Table of minimum direct gaps for crystals that contain sodium

Using Quantum ESPRESSO 7.5 and PBE, we calculated the minimum direct gaps for 8 crystals that contain sodium, and the table shows the results. Before these calculations, the structures had been relaxed with r2SCAN. The mean atomic mass is simply worked out from the formula, not calculated like the other properties.

```
crystal           structure  mean atomic mass (u)  minimum direct gap (eV)
Na3SbSe4              I-43m                  63.3                    1.069
NaBiF4                 R-3m                  51.3                    4.524
NaLaZr2O6              Amm2                  44.0                    3.697
NaNbO3     cubic perovskite                  32.8                    2.461
NaSbF6                Fm-3m                  32.3                    5.276
Na2S           antifluorite                  26.0                    2.522
Na3P               P6_3/mmc                  25.0                    0.493
NaF               rock salt                  21.0                    6.569
```

No crystal in the table exceeds the minimum direct gap of NaF, at 6.569 eV, and none falls below that of Na3P, at 0.493 eV. There is no clear trend linking mean atomic mass and minimum direct gap among these crystals.

A similar mean atomic mass does not guarantee a similar minimum direct gap. NaNbO3 and NaSbF6 are close in mean atomic mass (32.8 u and 32.3 u) yet differ clearly in minimum direct gap (2.461 eV and 5.276 eV). On average, the minimum direct gap is 5.456 eV for the 3 crystals that contain fluorine and 2.048 eV for the others.